The mean nearest-neighbour distance, effective electron mass and formation energy of 14 crystals that contain magnesium were obtained from PBEsol calculations run in SIESTA, and the results are tabulated here.

```
crystal       structure  mean nearest-neighbour distance (Å)  electron mass (mₑ)  formation energy (eV/atom)
Mg5Te4Se            I-4                                2.702                 0.2                     −0.8909
MgSnO3              R-3                                2.064                 0.3                     −2.2420
MgZr2O5            Cmcm                                2.029                 1.5                     −3.3675
MgZnF4             Cmmm                                2.014                 0.5                     −3.0327
MgPbSeS             R3m                                2.780                 0.3                     −0.9812
Mg4TeSe3          P-43m                                2.627                 0.2                     −1.1155
MgZn3Cd2O6           R3                                2.005                 0.1                     −1.5342
Mg2Ge2SbAs2P         C2                                2.466                 0.1                     −0.1771
MgSc2ZnAl2O8       Imm2                                1.964                 0.4                     −3.1409
Mg2CdWO6           Imm2                                1.935                 0.5                     −2.0652
MgZnGa4O8         F-43m                                1.987                 0.2                     −2.0630
Mg2AlAgTe4        I-42m                                2.698                 0.1                     −0.5230
MgZn2GeO4          Ima2                                1.986                 0.8                     −1.6446
MgSn3O4             P-1                                2.115                 0.5                     −1.5511
```

Of the crystals in the table, MgPbSeS had the largest mean nearest-neighbour distance, at 2.780 Å, and Mg2CdWO6 the smallest, at 1.935 Å. Crystals with a higher formation energy mostly had a larger mean nearest-neighbour distance as well. Mg2CdWO6 and MgZr2O5 went against this. With a formation energy of −2.0652 eV/atom, Mg2CdWO6 exceeded MgZr2O5, at −3.3675 eV/atom, yet the mean nearest-neighbour distance of Mg2CdWO6 was 1.935 Å and thus smaller than the 2.029 Å of MgZr2O5.